Computed Poisson's ratio, volume per atom and Debye temperature of selected crystals that contain cadmium

This section collects Poisson's ratio, volume per atom and Debye temperature for 14 crystals that contain cadmium. All values are my own Stillinger-Weber results from LAMMPS.

```
crystal,structure,Poisson's ratio,volume per atom (Å³),elastic Debye temperature (K)
Cd3Hg3Te3Se2S,Cm,0.3177,30.299,182
Cd6TeSe4S,P3m1,0.2621,28.145,248
CdHgTeS,P3m1,0.3217,28.990,190
Zn2CdTe2Se,I-4m2,0.3131,28.131,224
CdHgTeS,R3m,0.3215,29.114,190
CdHg3S4,P-43m,0.3148,25.058,229
CdHgTeSe,P3m1,0.3104,30.671,181
Cd3Hg3Te3SeS2,Cm,0.3193,29.708,186
ZnCd3TeSe3,Amm2,0.2749,27.889,246
CdTe,P3_121,0.3903,32.060,104
CdHg3Te2S2,Cmm2,0.3362,29.077,172
Cd12TeSe2S9,P31m,0.2377,25.988,299
ZnCd3TeSe2S,Amm2,0.2828,26.968,254
Zn2Cd2Se3S,Pm,0.2766,24.426,290
```

Where the Debye temperature is higher, the Poisson's ratio tends to be lower. The tendency does not hold for CdHgTeS (P3m1) and CdHgTeSe. Although CdHgTeS (P3m1) has the higher Debye temperature, 190 K compared with 181 K, its Poisson's ratio of 0.3217 is higher than the 0.3104 of CdHgTeSe. Mean Poisson's ratio: 0.2883 for the 9 crystals that contain selenium, 0.3369 for the rest. The Poisson's ratio ranges from 0.2377 for Cd12TeSe2S9 to 0.3903 for CdTe. Calculations of this kind do not show whether all of these crystals can be made, and some of them exist only on paper.